**The calculated volume per atom and density of a set of crystals that contain aluminium**

Using MACE-MPA-0+D3(BJ) in MACE 0.3.16, we calculated the volume per atom and density of 20 crystals that contain aluminium, and the results are collected in the table below. The figure for mean atomic mass is no product of the calculations: the formula fixes it.

```json
[
  {"crystal": "AlIn4Sb5", "structure": "Imm2", "volume per atom (Å³)": 33.425, "density (g/cm³)": 5.440, "mean atomic mass (u)": 109.51},
  {"crystal": "AlIn4As5", "structure": "Imm2", "volume per atom (Å³)": 27.363, "density (g/cm³)": 5.224, "mean atomic mass (u)": 86.09},
  {"crystal": "AlB3N4", "structure": "Imm2", "volume per atom (Å³)": 9.424, "density (g/cm³)": 2.543, "mean atomic mass (u)": 14.43},
  {"crystal": "ScAlBi2O6", "structure": "P-6m2", "volume per atom (Å³)": 13.711, "density (g/cm³)": 7.096, "mean atomic mass (u)": 58.59},
  {"crystal": "Al2O3", "structure": "Ia-3", "volume per atom (Å³)": 8.835, "density (g/cm³)": 3.833, "mean atomic mass (u)": 20.39},
  {"crystal": "Al2SiGeO7", "structure": "Cm", "volume per atom (Å³)": 10.591, "density (g/cm³)": 3.801, "mean atomic mass (u)": 24.24},
  {"crystal": "CaAl4O7", "structure": "C2/c", "volume per atom (Å³)": 12.559, "density (g/cm³)": 2.865, "mean atomic mass (u)": 21.67},
  {"crystal": "Al2AsP", "structure": "Cm", "volume per atom (Å³)": 21.363, "density (g/cm³)": 3.106, "mean atomic mass (u)": 39.96},
  {"crystal": "YAl3N4", "structure": "Cmmm", "volume per atom (Å³)": 9.894, "density (g/cm³)": 4.739, "mean atomic mass (u)": 28.23},
  {"crystal": "Sc4Al3N7", "structure": "R-3m", "volume per atom (Å³)": 9.966, "density (g/cm³)": 4.271, "mean atomic mass (u)": 25.63},
  {"crystal": "Al2AsP", "structure": "P-4m2", "volume per atom (Å³)": 21.366, "density (g/cm³)": 3.106, "mean atomic mass (u)": 39.96},
  {"crystal": "Al2Ga6Te3Se3S2", "structure": "Pm", "volume per atom (Å³)": 25.774, "density (g/cm³)": 4.655, "mean atomic mass (u)": 72.26},
  {"crystal": "AlInAs2", "structure": "P-4m2", "volume per atom (Å³)": 25.511, "density (g/cm³)": 4.746, "mean atomic mass (u)": 72.91},
  {"crystal": "Al2Si4O11", "structure": "P-1", "volume per atom (Å³)": 13.157, "density (g/cm³)": 2.541, "mean atomic mass (u)": 20.13},
  {"crystal": "LiAlSi", "structure": "half-Heusler", "volume per atom (Å³)": 16.516, "density (g/cm³)": 2.078, "mean atomic mass (u)": 20.67},
  {"crystal": "AlCuS2", "structure": "P6_3/mmc", "volume per atom (Å³)": 17.982, "density (g/cm³)": 3.570, "mean atomic mass (u)": 38.66},
  {"crystal": "Al4SbAs3", "structure": "Cm", "volume per atom (Å³)": 23.987, "density (g/cm³)": 3.933, "mean atomic mass (u)": 56.81},
  {"crystal": "LaYAl2O6", "structure": "R32", "volume per atom (Å³)": 10.594, "density (g/cm³)": 5.921, "mean atomic mass (u)": 37.78},
  {"crystal": "SrAl2B2O7", "structure": "R32", "volume per atom (Å³)": 14.090, "density (g/cm³)": 2.703, "mean atomic mass (u)": 22.93},
  {"crystal": "AlIn2Cu3O6", "structure": "C2/m", "volume per atom (Å³)": 12.648, "density (g/cm³)": 5.944, "mean atomic mass (u)": 45.27}
]
```

No crystal in the table has a volume per atom above that of AlIn4Sb5, which comes to 33.425 Å³, and none falls below that of Al2O3, at 8.835 Å³. Where the mean atomic mass is higher, the volume per atom is usually larger as well. The comparison of YAl3N4 with Al2Si4O11 goes against the trend. With 28.23 u to 20.13 u, YAl3N4 has the higher mean atomic mass, but with 9.894 Å³ to 13.157 Å³, its volume per atom is the smaller of the two. LaYAl2O6 and LiAlSi break the pattern too: LaYAl2O6 has the higher mean atomic mass (37.78 u against 20.67 u), yet its volume per atom, at 10.594 Å³, is smaller than that of LiAlSi (16.516 Å³). Averaged over the 4 crystals that contain indium, the volume per atom is 24.737 Å³. For the others, it is 14.988 Å³.